**Mean nearest-neighbour distance and density of states near the Fermi level of films with (110) faces**

Calculations with r2SCAN+rVV10 in the unnamed plane-wave code give the mean nearest-neighbour distance and density of states near the Fermi level of the 11 films with (110) faces shown in the table.

```
crystal          crystal structure    film  mean nearest-neighbour distance (Å)  DOS within 0.2 eV of the Fermi level (states/eV per atom)
Hf2TiC3(110)                I4/mmm   9.1 Å                                2.197                                                      0.142
ScAl2GaP4(110)              P4/mmm  12.9 Å                                2.492                                                      0.293
Cu(110)                        fcc   5.0 Å                                2.449                                                      0.336
NiSi(110)                     Pnma   8.4 Å                                2.207                                                      0.352
BeNi(110)                CsCl type   5.5 Å                                2.211                                                      0.413
HfTiSi2Ge2(110)               F222   6.4 Å                                2.501                                                      0.414
NiSn(110)                     Pnma   9.6 Å                                2.497                                                      0.523
Ta2Ni3(110)                 P4/nmm   6.6 Å                                2.487                                                      0.610
Nb8In(110)                  I4/mmm  13.9 Å                                2.797                                                      1.077
Ta3WMo2(110)                P4/mmm   4.5 Å                                2.659                                                      1.125
MgSc(110)                CsCl type   7.6 Å                                3.059                                                      1.386
```

A higher density of states near the Fermi level mostly goes with a larger mean nearest-neighbour distance in this table. An exception: BeNi(110) has a higher density of states near the Fermi level than ScAl2GaP4(110) (0.413 states/eV per atom and 0.293 states/eV per atom), but the mean nearest-neighbour distance of BeNi(110), 2.211 Å, is smaller than that of ScAl2GaP4(110), 2.492 Å.